Crystals of two elements compared by electronic permittivities

The table below lists the electronic permittivities of 10 crystals of two elements, as calculated with LDA in VASP 6.6.1. All structures used here were previously relaxed with PBE. The column giving the mean atomic mass follows from the formula and therefore carries no computational uncertainty.

\begin{tabular}{lrrr}
\hline
crystal & structure & mean atomic mass (u) & electronic relative permittivity \\
\hline
TlI & rock salt & 166 & 5.831 \\
BaCl2 & fluorite & 69 & 2.970 \\
BaF2 & fluorite & 58 & 2.372 \\
BaH2 & fluorite & 46 & 4.036 \\
ScF3 & ReO3 type & 25 & 2.262 \\
NaF & rock salt & 21 & 1.890 \\
BP & zinc blende & 21 & 9.178 \\
SiC & P6\_3mc & 20 & 7.139 \\
Si3N4 & P6\_3/m & 20 & 4.301 \\
LiF & rock salt & 13 & 2.083 \\
\hline
\end{tabular}

The electronic permittivity ranges from 1.890 for NaF to 9.178 for BP. No consistent relation between the electronic permittivity and the mean atomic mass can be seen in these data. Averaged over the 4 crystals that contain fluorine, the electronic permittivity is 2.152. For the others it is 5.576.